# Crystals of space group I-4: calculated band gaps

For 12 crystals of space group I-4, the band gaps given in the table were obtained from MS2 calculations performed with VASP 6.6.1. Prior to these calculations, all structures were relaxed with r2SCAN. The mean atomic mass requires no calculation, as it is fixed by the chemical formula.

```
crystal      band gap (eV)  mean atomic mass (u)
MgHgGePbAs4            0.0                   101
Ni3P                   0.0                    52
Cd2GeSnAs4             0.0                    89
MgHgPb2As4             0.0                   117
ZnAg2GeTe4             0.3                   108
MgHgGe2As4             0.3                    84
AlGaIn2N4              1.0                    48
HfSi4C5                2.0                    35
SiGeSn2O8              2.1                    39
Ti2SiGeO8              3.0                    27
Zr2SiGeO8              4.5                    34
Hf2SiGeO8              4.9                    49
```

Replacing one element by its heavier group neighbour raises the band gap at each step of the series Ti2SiGeO8 3.0 eV, Zr2SiGeO8 4.5 eV, Hf2SiGeO8 4.9 eV. The band gap tends to decrease as the mean atomic mass increases, so that crystals whose mean atomic mass is higher mostly show a smaller band gap. Not all pairs follow the trend. For ZnAg2GeTe4, the mean atomic mass is higher than for Ni3P (108 u against 52 u), while the band gap of ZnAg2GeTe4 (0.3 eV) is larger than that of Ni3P (0.0 eV). Another case of this kind is Hf2SiGeO8, whose mean atomic mass of 49 u exceeds the 35 u of HfSi4C5, yet whose band gap of 4.9 eV is larger than the corresponding 2.0 eV. A mean band gap of 3.6 eV is found for the 4 crystals that contain oxygen, against 0.5 eV for the remaining crystals.